Listed below are the calculated volume per atom and density of 6 crystals of space group P2/c. All values come from EAM calculations carried out in LAMMPS.

| crystal | volume per atom (Å³) | density (g/cm³) |
|---|---|---|
| Al3Ag | 16.7 | 4.702 |
| FeCo | 11.4 | 8.387 |
| Fe3Co3Ni2 | 11.2 | 8.540 |
| CoNiCu2 | 11.5 | 8.822 |
| CuAuPd | 14.7 | 13.798 |
| Ag2Au2Pt | 16.3 | 16.386 |

- Of all crystals listed, Al3Ag has the largest volume per atom (16.7 Å³), while Fe3Co3Ni2 has the smallest (11.2 Å³).
- No clear connection between the volume per atom and the density can be seen among these crystals.
- The density is the mean atomic mass divided by the volume per atom. With the mass in u and the volume in Å³, multiplying by 1.6605 gives the density in g/cm³.
- Separating the 3 crystals that contain cobalt from the rest gives a mean volume per atom of 11.4 Å³ for the former and 15.9 Å³ for the latter.